## Overview of carbon-doped crystals with calculated substitution energy and density of states near the Fermi level

This table gives calculated values, not measured ones: the substitution energy and density of states near the Fermi level of 7 carbon-doped crystals, obtained with PBEsol in VASP.

| crystal | crystal structure | defect | substitution energy (eV) | DOS within 0.4 eV of the Fermi level (states/eV per atom) |
|---|---|---|---|---|
| ZrHfN2 | Pmma | C-doped, cell of 32 atoms | 2.126 | 0.248 |
| AlGa4P2N3 | R3m | C-doped, cell of 30 atoms | 2.061 | 0.069 |
| Ta5NbN6 | Pmm2 | C-doped, cell of 24 atoms | 1.906 | 0.236 |
| TiN | I4/mmm | C-doped, +0.75% biaxial strain in the (001) plane, cell of 32 atoms | 1.871 | 0.408 |
| Mo5SiB2 | I4/mcm | C-doped, cell of 32 atoms | 1.519 | 0.613 |
| MoN | P6_3mc | C-doped, cell of 32 atoms | 1.169 | 0.427 |
| Co3CuN | Pm-3m | C-doped, cell of 40 atoms | 0.961 | 1.127 |

The substitution energy ranges from 0.961 eV for C-doped Co3CuN to 2.126 eV for C-doped ZrHfN2. The table shows a tendency for the substitution energy to decrease as the density of states near the Fermi level increases. The tendency does not hold between C-doped ZrHfN2 and C-doped AlGa4P2N3: the density of states near the Fermi level is 0.248 states/eV per atom for C-doped ZrHfN2 and 0.069 states/eV per atom for C-doped AlGa4P2N3, but the substitution energy is 2.126 eV for C-doped ZrHfN2 and 2.061 eV for C-doped AlGa4P2N3, so C-doped ZrHfN2 has the higher substitution energy.

All defects carry no charge. Their energies assume that atoms are exchanged with the pure elements.